## Results for crystals that contain magnesium: longitudinal speed of sound, transverse speed of sound and band gap

Calculated with WC in GPAW, the longitudinal speed of sound, transverse speed of sound and band gap of 8 crystals that contain magnesium are collected in the table below.

| crystal | structure | longitudinal speed of sound (km/s) | transverse speed of sound (km/s) | band gap (eV) |
|---|---|---|---|---|
| LiMg | CsCl type | 6.09 | 3.59 | 0.0 |
| Mg2C | antifluorite | 9.01 | 5.73 | 0.7 |
| MgTe | wurtzite | 3.68 | 1.70 | 2.4 |
| Mg2Sn | antifluorite | 4.76 | 2.81 | 0.0 |
| MgSe | zinc blende | 4.54 | 2.12 | 2.5 |
| Mg2Pb | antifluorite | 3.66 | 2.11 | 0.0 |
| Mg2SeS | P-4m2 | 5.21 | 2.43 | 2.7 |
| MgTiO3 | cubic perovskite | 9.36 | 5.03 | 1.7 |

No clear relation between band gap and transverse speed of sound can be seen in this table.